The values below are calculated with LDA in GPAW and cover the lattice parameter a and effective electron mass of 15 crystals of space group Fm-3m that contain oxygen.

| crystal | a (Å) | electron mass (mₑ) |
|---|---|---|
| ZrTiGe2O6 | 7.8445 | 0.3 |
| TiSnPb2O6 | 7.9130 | 0.3 |
| ScTaSn2O6 | 7.9910 | 0.2 |
| LaTaSn2O6 | 8.4920 | 0.3 |
| BaSrTi2O6 | 7.8117 | 0.5 |
| TaAlGe2O6 | 7.5853 | 0.3 |
| YTaGe2O6 | 8.1472 | 0.3 |
| KTi2BiO6 | 7.6952 | 0.3 |
| Ba2ZrTiO6 | 8.0788 | 0.6 |
| KLaTi2O6 | 7.7069 | 0.5 |
| KScTi2O6 | 7.5980 | 0.5 |
| Ca2ScTaO6 | 7.9010 | 0.5 |
| Ba2ZrHfO6 | 8.2687 | 0.5 |
| Ba2TaAlO6 | 7.8858 | 0.8 |
| ScTaGe2O6 | 7.8905 | 0.3 |

No consistent trend links the lattice parameter a to the effective electron mass among the crystals listed. The largest lattice parameter a belongs to LaTaSn2O6, with 8.4920 Å. At the other end, the lattice parameter a of TaAlGe2O6 is smallest, with 7.5853 Å.

The results do not reveal which of these crystals can be produced. Several of them remain purely theoretical.